We have now calculated the defect formation energy, maximum gap near the Fermi level, maximum shift of a host atom and outward shift of the neighbours for 9 point defects in crystals that contain titanium, using PBEsol in GPAW, and the results are collected in the table.

| crystal | crystal structure | defect | defect formation energy (eV) | max. gap near the Fermi level (eV) | max. shift of a host atom (Å) | mean outward shift of neighbours (Å) |
|---|---|---|---|---|---|---|
| TiRuTe | half-Heusler | Ti vacancy, cell of 23 atoms | 3.45 | 0.215 | 0.047 | 0.05 |
| TiSiC2 | P3m1 | Si-on-C antisite (next to 3 Si and 1 Ti), cell of 36 atoms | 1.74 | 0.419 | 0.628 | 0.32 |
| Ti4PdPt3Ge4 | P-43m | Pt vacancy, cell of 23 atoms | 3.15 | 0.500 | 0.212 | -0.14 |
| ZrTiS4 | P2_1/m | Zr vacancy, cell of 23 atoms | 6.22 | 0.614 | 1.331 | -0.24 |
| TiCdSb2S6 | R3 | Sb vacancy (site 2 of 2), cell of 29 atoms | 2.19 | 0.624 | 0.239 | 0.02 |
| TiSi2GeO8 | Immm | Ti-on-Si antisite, cell of 36 atoms | -0.84 | 1.537 | 0.148 | 0.11 |
| SrTiO3 | cubic perovskite | Ti-on-Sr antisite, cell of 40 atoms | 5.01 | 1.722 | 0.055 | -0.06 |
| RbKTiCl6 | F-43m | K-on-Rb antisite, cell of 36 atoms | 0.13 | 2.063 | 0.025 | -0.02 |
| ZrTiO4 | Pmc2_1 | O vacancy (next to 2 Zr), cell of 23 atoms | 6.38 | 2.521 | 0.509 | -0.12 |

Where the defect formation energy is higher, the outward shift of the neighbours is usually smaller. Compare the Ti vacancy in TiRuTe with the K-on-Rb antisite in RbKTiCl6. The defect formation energy is higher for the Ti vacancy in TiRuTe (3.45 eV against 0.13 eV), but the outward shift of the neighbours of the Ti vacancy in TiRuTe is larger (0.05 Å against -0.02 Å). At the top end of the outward shift of the neighbours column is the Si-on-C antisite in TiSiC2 (0.32 Å), and at the bottom end is the Zr vacancy in ZrTiS4 (-0.24 Å).